Calculated with SevenNet-0 in SevenNet 0.13.0, the volume per atom, shear modulus and bulk modulus of 11 crystals that contain silicon are collected in the table below.

| crystal | volume per atom (Å³) | shear modulus (GPa) | bulk modulus (GPa) |
|---|---|---|---|
| Ca2LaSiP (P4mm) | 32.679 | 7.91 | 35.1 |
| Si2Ge2Sn (Cm) | 24.344 | 20.30 | 56.6 |
| Lu2HfSiO7 (Cm) | 14.190 | 45.92 | 119.7 |
| CoPd3Si2Ge2 (Pm) | 15.017 | 20.10 | 127.0 |
| Pd2Pt2Si3Ge (Pm) | 15.669 | 22.52 | 137.4 |
| Zr3NiSi4 (Pm) | 16.943 | 53.23 | 140.5 |
| Ni4Pt2Si5Ge (Pm) | 13.079 | 20.90 | 151.8 |
| CoPdPt2Si4 (Pm) | 14.375 | 35.99 | 155.9 |
| Lu3Si5N9O (Pbcm) | 11.677 | 101.22 | 176.4 |
| Co3PtSiGe (Pm) | 12.369 | 34.23 | 184.1 |
| Zr2Hf2SiGe3O16 (P-4m2) | 11.822 | 81.61 | 195.1 |

The bulk modulus and the volume per atom tend to move in opposite directions: crystals with a higher bulk modulus mostly show a smaller volume per atom. With a bulk modulus of 140.5 GPa, Zr3NiSi4 exceeds Lu2HfSiO7 (119.7 GPa) in this respect, yet the volume per atom of Zr3NiSi4, 16.943 Å³, is larger than that of Lu2HfSiO7, 14.190 Å³. The 3 crystals that contain oxygen have a mean volume per atom of 12.563 Å³, the others one of 18.059 Å³. At 32.679 Å³, the volume per atom of Ca2LaSiP is the largest in the set. That of Lu3Si5N9O, 11.677 Å³, is the smallest. Some of these crystals exist only on paper, and calculations like these do not tell whether all of them can be made.